Here we compare 10 point defects in crystals that contain nitrogen. For each, the table gives the maximum atomic spin moment and gap between filled and empty levels. These were calculated with PBE, using GPAW.

| crystal | crystal structure | defect | max. spin moment of an atom (μB) | gap between filled and empty levels (eV) |
|---|---|---|---|---|
| NiN2O6 | Pa-3 | Ni vacancy, cell of 35 atoms | 1.20 | 0.00 |
| Cs2CdFeC6N6 | Fm-3m | C-on-N antisite, cell of 32 atoms | 0.63 | 0.00 |
| RbHfCuN2 | P-4m2 | Pd-doped, cell of 30 atoms | 0.26 | 0.00 |
| BN | wurtzite | B vacancy, +2.4% biaxial strain in the (0001) plane, cell of 47 atoms | 0.24 | 0.54 |
| Si3N4 | P6_3/m | 6.25% C | 0.23 | 0.41 |
| Si3Ge3N8 | Pm | 6.25% C | 0.23 | 0.43 |
| AlN | wurtzite | N interstitial, cell of 37 atoms | 0.21 | 0.25 |
| Al4PN3 | Pm | Al vacancy (site 4 of 4), +1.5% biaxial strain in the (001) plane, cell of 31 atoms | 0.14 | 0.00 |
| Hf3Si3N8 | R3 | N vacancy (next to 3 Si), cell of 27 atoms | 0.08 | 0.00 |
| Ge3N4 | I-43d | N vacancy, cell of 27 atoms | 0.07 | 0.00 |

The range of the maximum atomic spin moment runs from 0.07 μB for the N vacancy in Ge3N4 to 1.20 μB for the Ni vacancy in NiN2O6. The maximum atomic spin moment and the gap between filled and empty levels show no clear relation in this table.